# Crystals of space group P3m1 that contain arsenic, with calculated isotopically pure lattice thermal conductivity at 300 K and lattice parameter a

For 9 crystals of space group P3m1 that contain arsenic, the isotopically pure lattice thermal conductivity at 300 K and lattice parameter a given here were computed at the r2SCAN level using the unnamed plane-wave code.

```
crystal	lattice thermal conductivity at 300 K, single isotopes (W/(m K))	a (Å)
B3SbAsP	179.4	3.44
GaB2SbAs2	53.7	3.70
Ga3AlAs4	35.9	4.00
AlGa5As2P4	28.3	3.90
Ga6SbAs4P	24.1	4.02
Ga3SbAsP	23.1	4.07
Ga3InSb2As2	18.3	4.23
GaIn2SbAs2	9.9	4.33
AlGaBiAs	8.8	4.24
```

Among the crystals listed, GaIn2SbAs2 has the largest lattice parameter a, at 4.33 Å, while B3SbAsP has the smallest, at 3.44 Å. The lattice parameters a and isotopically pure lattice thermal conductivities at 300 K broadly run against each other: where the lattice parameter a is larger, the isotopically pure lattice thermal conductivity at 300 K is mostly lower. The trend does not hold for Ga3AlAs4 and AlGa5As2P4. Although the lattice parameter a of Ga3AlAs4 is larger (4.00 Å compared with 3.90 Å), its isotopically pure lattice thermal conductivity at 300 K of 35.9 W/(m K) is higher than the 28.3 W/(m K) of AlGa5As2P4. Of the crystals in the table, 4 contain phosphorus. Their mean lattice parameter a is 3.86 Å, while that of the rest is 4.10 Å.